**Computed maximum shift of a host atom, outward shift of the neighbours and maximum gap near the Fermi level for point defects in crystals that contain silicon**

Computed with PBE (GPAW): maximum shift of a host atom, outward shift of the neighbours and maximum gap near the Fermi level for 12 point defects in crystals that contain silicon.

```
crystal,crystal structure,defect,max. shift of a host atom (Å),mean outward shift of neighbours (Å),max. gap near the Fermi level (eV)
SiGeO4,C222_1,"O vacancy (site 1 of 2), cell of 23 atoms",0.480,-0.3,4.2
Si3N4,Fd-3m,"Si vacancy (4-fold site), cell of 27 atoms",0.324,0.3,2.1
SiC,P6_3mc,"Si-on-C antisite (site 2 of 2), cell of 32 atoms",0.310,0.2,0.5
ZrSiO4,I4_1/a,"Zr-on-Si antisite, cell of 24 atoms",0.273,0.3,4.2
Ge2SiN4,R3m,"N vacancy (site 3 of 4), cell of 27 atoms",0.168,0.0,1.0
SiGe3O8,Cmmm,"Si-on-Ge antisite (site 1 of 2), cell of 24 atoms",0.089,-0.1,1.9
Si3GeO8,Cmmm,"Ge-on-Si antisite (site 2 of 2), cell of 24 atoms",0.084,0.1,3.3
SiGe4SnN8,C2/m,"Si-on-Ge antisite (6-fold site), cell of 28 atoms",0.076,-0.1,1.2
Si3Ge5,P3m1,"Si-on-Ge antisite (site 1 of 5), cell of 32 atoms",0.047,0.0,0.3
SiGe2,Imm2,"Si-on-Ge antisite (next to 4 Ge), cell of 30 atoms",0.046,0.0,0.5
SiGe,R-3m,"Ge-on-Si antisite, cell of 52 atoms",0.046,0.0,0.4
Si3Ge7,R3m,"Ge-on-Si antisite (site 2 of 3), cell of 30 atoms",0.045,0.0,0.4
```

The maximum shift of a host atom ranges from 0.045 Å for the Ge-on-Si antisite in Si3Ge7 to 0.480 Å for the O vacancy in SiGeO4. A larger maximum shift of a host atom usually goes with a larger maximum gap near the Fermi level. One exception is the Si-on-C antisite in SiC. Its maximum shift of a host atom is larger than that of the Ge-on-Si antisite in Si3GeO8 (0.310 Å vs 0.084 Å), but its maximum gap near the Fermi level is smaller (0.5 eV vs 3.3 eV). A further case is the Si vacancy in Si3N4, whose maximum shift of a host atom of 0.324 Å is larger than the 0.273 Å of the Zr-on-Si antisite in ZrSiO4, even though its maximum gap near the Fermi level of 2.1 eV is smaller than the 4.2 eV of the Zr-on-Si antisite in ZrSiO4. Averaged over the 9 crystals that contain germanium, the maximum shift of a host atom is 0.120 Å, against 0.302 Å for the rest.